## Crystals of space group P-6m2: maximum atomic spin moment and volume per atom

Listed are 17 crystals of space group P-6m2 and their maximum atomic spin moment and volume per atom. The calculations used PBE and were carried out in the unnamed code. The mean atomic mass is taken from the formula of each crystal. It is not a result of the calculations.

```
crystal      max. spin moment of an atom (μB)  mean atomic mass (u)  volume per atom (Å³)
Eu3BiP                                   6.76                 139.2                  39.6
Co7Sn4                                   1.26                  80.7                  14.7
LaDyRu6BC3                               4.72                  79.6                  13.0
Fe7Sn4                                   2.52                  78.7                  15.6
V2Te2S                                   1.04                  77.8                  22.4
CoPdRu2Si2                               0.20                  70.6                  13.0
NiCu2Se3                                 0.41                  70.4                  19.9
Sc2Ni2I3N3                               0.86                  63.0                  19.2
Cr3Fe3Ge2                                1.92                  58.6                  12.1
Sc2Ni2Br3N3                              1.00                  48.9                  16.9
Mn2In2N3Cl3                              3.53                  48.8                  17.1
Al2TlCuO4                                0.14                  48.2                  11.8
La2ScFeO6                                3.17                  47.5                  14.8
Ca3TiAs2C                                0.56                  47.1                  23.3
Y2Mn2N3Cl3                               3.70                  43.6                  18.1
Sc2Fe2N3Cl3                              3.24                  35.0                  15.9
Sc2Mn2N3Cl3                              3.45                  34.8                  16.2
```

The maximum atomic spin moment ranges from 0.14 μB for Al2TlCuO4 to 6.76 μB for Eu3BiP. Between the volume per atom and the maximum atomic spin moment, this table shows no clear connection. Crystals that contain nickel, 3 in all, average 0.76 μB in maximum atomic spin moment, against 2.59 μB for the rest. As a rule, PBE gives slightly too large volumes and hence slightly too low densities.